### Computed effective hole mass and band gap for a set of crystals that contain caesium

Using Quantum ESPRESSO at the PBE+D3(BJ) level, we have calculated the effective hole mass and band gap of 6 crystals that contain caesium. The results are collected in the table below. All structures had been optimised with PBEsol before the present calculations. The mean atomic mass listed in the table is obtained from the composition alone and not from the calculations.

```
crystal         structure  hole mass (mₑ)  band gap (eV)  mean atomic mass (u)
Cs2NaGaCl6           R-3m            2.08            3.3                  57.1
Cs2HgSe2             Pbam            2.93            2.0                 124.9
Cs2LiGaCl6           R-3m            1.65            3.2                  55.5
Cs2HgS2              Pbam            3.00            2.3                 106.1
Cs4NaLiGa2Cl12        R3m            1.84            3.3                  56.3
Cs2O                 R-3m            2.31            1.0                  93.9
```

In broad terms, the effective hole mass tends to be larger where the mean atomic mass is higher. Comparing Cs2HgSe2 with Cs2HgS2 illustrates a departure from the trend. With a mean atomic mass of 124.9 u against 106.1 u, Cs2HgSe2 might be expected to follow the pattern, yet its effective hole mass of 2.93 mₑ is smaller than the 3.00 mₑ found for Cs2HgS2.